Calculated values of the band gap and surface energy for 9 films that contain magnesium are summarized below. The calculations used PBE as implemented in SIESTA.

```
crystal            crystal structure    film  band gap (eV)  surface energy (J/m²)
MgZn2CdO4(010)                  Amm2   8.0 Å           0.00                    2.3
MgTiN2(001)                     Pnma   3.6 Å           1.94                    1.4
MgZn2O3(010)                    Imm2  14.7 Å           1.70                    1.1
MgSiO3(100)                     C2/m   5.2 Å           2.67                    1.1
MgTiNi2Bi2(11-20)                R3m   6.4 Å           0.00                    1.1
MgAu(110)                  CsCl type  11.5 Å           0.00                    1.0
MgZrSb2(11-20)                  R-3m   8.1 Å           0.00                    0.7
Mg2Sn(111)              antifluorite   3.9 Å           0.23                    0.6
MgZnCd2Te4(010)                   Cm   9.2 Å           1.87                    0.3
```

The band gap does not follow the surface energy in any evident way here.